### Mean nearest-neighbour distance and surface energy across a set of films that contain phosphorus

The table gives calculated values of the mean nearest-neighbour distance and surface energy for 11 films that contain phosphorus. The calculations were done in UPET 0.3.1 with PET-MAD-S 1.6+D3(BJ).

| crystal | crystal structure | film | mean nearest-neighbour distance (Å) | surface energy (J/m²) |
|---|---|---|---|---|
| In3Sb2P(010) | Imm2 | 6.7 Å | 2.65 | 0.6 |
| Sr3P4(010) | Fdd2 | 12.9 Å | 2.58 | 0.7 |
| In5As2P3(11-20) | R3m | 8.4 Å | 2.55 | 0.8 |
| GaInAsP(11-20) | P3m1 | 8.1 Å | 2.42 | 0.6 |
| CaGa2P2(11-20) | P6_3/mmc | 7.7 Å | 2.41 | 1.1 |
| GaInP2(11-20) | P3m1 | 6.0 Å | 2.38 | 0.9 |
| Ga5SbAs2P2(11-20) | R3m | 4.1 Å | 2.37 | 0.7 |
| Ga3AsP2(010) | Imm2 | 11.7 Å | 2.35 | 1.0 |
| RuP3(001) | P-1 | 3.6 Å | 2.21 | 1.6 |
| CoP2(010) | P2_1/c | 8.3 Å | 2.16 | 2.0 |
| B6P(10-11) | R-3m | 9.5 Å | 1.74 | 3.6 |

On the whole, the mean nearest-neighbour distance tends to be smaller where the surface energy is higher. Sr3P4(010) and GaInAsP(11-20) go against this tendency. Sr3P4(010) has the higher surface energy of the two (0.7 J/m² against 0.6 J/m²), but its mean nearest-neighbour distance (2.58 Å) is larger than that of GaInAsP(11-20) (2.42 Å). Among these crystals, the mean nearest-neighbour distance is largest for In3Sb2P(010) (2.65 Å) and smallest for B6P(10-11) (1.74 Å).